### Table of Young's modulus, longitudinal speed of sound and transverse speed of sound: crystals that contain oxygen

The table below lists the Young's modulus, longitudinal speed of sound and transverse speed of sound of 14 crystals that contain oxygen, all calculated with PET-OMAD-S+D3(BJ) in UPET. The calculations do not tell us which of these crystals can be made, and a few of them have only been studied on paper.

<table>
<tr><th>crystal</th><th>structure</th><th>Young's modulus (GPa)</th><th>longitudinal speed of sound (km/s)</th><th>transverse speed of sound (km/s)</th></tr>
<tr><td>Na4SrCaV8O24</td><td>P422</td><td>68.8</td><td>5.11</td><td>2.91</td></tr>
<tr><td>Li2BiAsO6</td><td>R3</td><td>100.0</td><td>4.66</td><td>2.51</td></tr>
<tr><td>InAgW2O8</td><td>P2</td><td>119.3</td><td>4.90</td><td>2.32</td></tr>
<tr><td>GaWBiO6</td><td>P312</td><td>160.4</td><td>5.18</td><td>2.72</td></tr>
<tr><td>BaSnO3</td><td>cubic perovskite</td><td>249.3</td><td>6.32</td><td>3.71</td></tr>
<tr><td>LaOF</td><td>P4/nmm</td><td>170.8</td><td>5.89</td><td>3.41</td></tr>
<tr><td>Na2Li2VInO6</td><td>Cm</td><td>34.6</td><td>4.30</td><td>1.98</td></tr>
<tr><td>NaLi3VInO6</td><td>P1</td><td>69.0</td><td>5.19</td><td>2.69</td></tr>
<tr><td>LiInW2O8</td><td>P2</td><td>131.4</td><td>4.94</td><td>2.58</td></tr>
<tr><td>NaTaO3</td><td>P4/mbm</td><td>269.6</td><td>6.45</td><td>3.96</td></tr>
<tr><td>Li2NbBiO6</td><td>R3</td><td>125.7</td><td>4.90</td><td>2.89</td></tr>
<tr><td>Ba2TiSnO6</td><td>Fm-3m</td><td>259.3</td><td>6.68</td><td>3.91</td></tr>
<tr><td>Li2BiPO6</td><td>R3</td><td>112.3</td><td>4.93</td><td>2.73</td></tr>
<tr><td>GeSnO4</td><td>Cmmm</td><td>257.9</td><td>7.23</td><td>3.86</td></tr>
</table>

The transverse speed of sound spans from 1.98 km/s for Na2Li2VInO6 up to 3.96 km/s for NaTaO3. There is a general trend in the table for the longitudinal speed of sound to be higher where the transverse speed of sound is higher. One exception is Li2NbBiO6. Its transverse speed of sound is higher than that of NaLi3VInO6 (2.89 km/s against 2.69 km/s), yet its longitudinal speed of sound is lower (4.90 km/s against 5.19 km/s). The mean transverse speed of sound is 3.83 km/s for the 3 crystals that contain tin and 2.79 km/s for all the others.